Change in volume per atom, maximum gap near the Fermi level and substitution energy for a set of point defects in crystals that contain carbon

For 7 point defects in crystals that contain carbon, the change in volume per atom, maximum gap near the Fermi level and substitution energy were calculated with PBEsol using Quantum ESPRESSO 7.5. The values are given below.

```
crystal,crystal structure,defect,change in volume (%),max. gap near the Fermi level (eV),substitution energy (eV)
C,diamond,"Sb-doped, +0.5% biaxial strain in the (111) plane, cell of 32 atoms",4.597,3.1,15.0
MgAl2C2,P-3m1,"Sn-doped, cell of 30 atoms",3.216,1.6,4.0
HfTiSi2C4,P3m1,"In-doped, cell of 32 atoms",2.850,0.7,2.8
Si4SnC5,Cm,"P-doped, cell of 30 atoms",3.397,0.5,1.9
CuCSN,P6_3mc,"Zn-doped, cell of 32 atoms",1.057,1.1,1.4
TiSi2C3,P3m1,"Zr-doped, cell of 48 atoms",1.102,1.0,0.7
GeC,zinc blende,"Al-doped, cell of 32 atoms",0.162,1.5,0.2
```

Where a crystal has a higher substitution energy than another, its change in volume per atom is in most cases larger as well. Exceptions exist, such as Sn-doped MgAl2C2 compared with P-doped Si4SnC5. The substitution energy of Sn-doped MgAl2C2 (4.0 eV) is higher than that of P-doped Si4SnC5 (1.9 eV), but its change in volume per atom (3.216 %) is smaller than 3.397 %. Of all entries, Sb-doped C has the highest substitution energy, at 15.0 eV, while Al-doped GeC has the lowest substitution energy, at 0.2 eV.

Only neutral defects are considered. Their energies are for atoms exchanged with the pure elements.